Computed band gap, surface energy and mean nearest-neighbour distance of selected films that contain silicon

The table below gives the band gap, surface energy and mean nearest-neighbour distance of 8 films that contain silicon, all calculated with RPBE in SIESTA.

```
crystal       crystal structure   film  band gap (eV)  surface energy (J/m²)  mean nearest-neighbour distance (Å)
SiGeO4(110)              I4_1md  4.3 Å          2.757                   0.57                               1.7725
ZrSiO4(110)            I4_1/amd  9.4 Å          4.025                   1.02                               1.7426
WMoSi4(100)                C2/m  7.8 Å          0.000                   2.30                               2.5723
TiNiSi2(001)               Pmmn  9.7 Å          0.000                   1.12                               2.3981
SiO2(100)                rutile  6.3 Å          4.380                   0.90                               1.7533
NiSi(001)                  Pmmn  4.7 Å          0.000                   1.63                               2.3858
Si2Pb(11-20)               P3m1  6.3 Å          0.000                   0.46                               2.5595
Si2C(100)                  Imm2  8.0 Å          0.155                   1.50                               1.9639
```

The 3 crystals that contain oxygen have a mean band gap of 3.721 eV, against 0.031 eV for the others. A larger mean nearest-neighbour distance generally goes with a smaller band gap in this table, with some exceptions. Compared with ZrSiO4(110), SiO2(100) has the larger mean nearest-neighbour distance (1.7533 Å against 1.7426 Å) and yet the larger band gap (4.380 eV against 4.025 eV).